Point defects in crystals that contain chlorine and their maximum gap near the Fermi level and maximum atomic spin moment

For 7 point defects in crystals that contain chlorine, the maximum gap near the Fermi level and maximum atomic spin moment were calculated with WC, using SIESTA, and the results are collected in the following table. All structures were first relaxed with PBEsol, and the calculations were then performed on them.

\begin{tabular}{lrrrr}
\hline
crystal & crystal structure & defect & max. gap near the Fermi level (eV) & max. spin moment of an atom (μB) \\
\hline
Li2BrCl & Imma & S-doped, cell of 32 atoms & 4.38 & 0.707 \\
LiCl & R-3m & Pb-doped, +1\% biaxial strain in the (111) plane, cell of 32 atoms & 3.96 & 0.482 \\
CsCl & rock salt & S-doped, cell of 32 atoms & 3.93 & 0.904 \\
Mg3H2Cl4 & I4/mmm & Mg vacancy (4-fold site), cell of 35 atoms & 3.70 & 0.146 \\
BaCl2 & Pnma & 12.5\% Te & 3.08 & 0.763 \\
RbKTiCl6 & F-43m & V-doped, cell of 36 atoms & 1.12 & 0.992 \\
LuInAsCl & – & Cl vacancy, sheet, cell of 35 atoms & 0.95 & 0.230 \\
\hline
\end{tabular}

For this set, the maximum gap near the Fermi level and the maximum atomic spin moment appear to be unrelated. Pb-doped LiCl (maximum gap near the Fermi level 3.96 eV, maximum atomic spin moment 0.482 μB) and S-doped CsCl (maximum gap near the Fermi level 3.93 eV, maximum atomic spin moment 0.904 μB) agree closely in the first property and differ clearly in the second. The maximum gap near the Fermi level ranges from 0.95 eV for the Cl vacancy in LuInAsCl to 4.38 eV for S-doped Li2BrCl.